For this report I calculated the elastic constant C13, transverse speed of sound and elastic constant C11 of 18 crystals of three elements, using PBEsol in Quantum ESPRESSO, and the results are gathered in the table below.

```
crystal,C13 (GPa),transverse speed of sound (km/s),C11 (GPa)
B2AsP (P-4m2),77.5,5.8,361.9
VMo2N3 (R32),201.9,5.2,680.2
Al3AsP2 (I-4m2),62.0,3.9,149.1
BeSO4 (I-4),25.6,3.7,80.8
KRhO2 (R-3m),72.4,3.5,280.1
CaSiO3 (R-3c),47.3,3.5,168.8
ZrSiC2 (P3m1),132.6,3.4,272.4
Ca3SeS2 (P-6m2),30.0,3.4,101.2
ScInO3 (P6_3/mmc),94.3,3.4,266.7
RbYO2 (R-3m),36.2,3.2,192.7
ZrVC2 (R3m),130.4,3.1,258.3
ZrHfO4 (I4_1/a),71.1,3.0,490.4
MgCuO2 (P-4m2),92.3,3.0,262.2
AlIn4P5 (I-4m2),55.7,2.8,124.8
AlCuAg (P3m1),81.7,2.3,178.3
InTlS2 (R-3m),38.7,1.9,91.7
ZnHgSe2 (P-4m2),49.7,1.7,86.5
Cd2HgTe3 (I-4m2),37.2,1.5,65.4
```

Broadly speaking, the elastic constant C11 and the elastic constant C13 rise together, though there are some exceptions. One exception concerns ZrHfO4 and ZrVC2. The elastic constant C11 is higher for ZrHfO4 (490.4 GPa) than for ZrVC2 (258.3 GPa), while the elastic constant C13 of ZrHfO4, at 71.1 GPa, is lower than that of ZrVC2, at 130.4 GPa.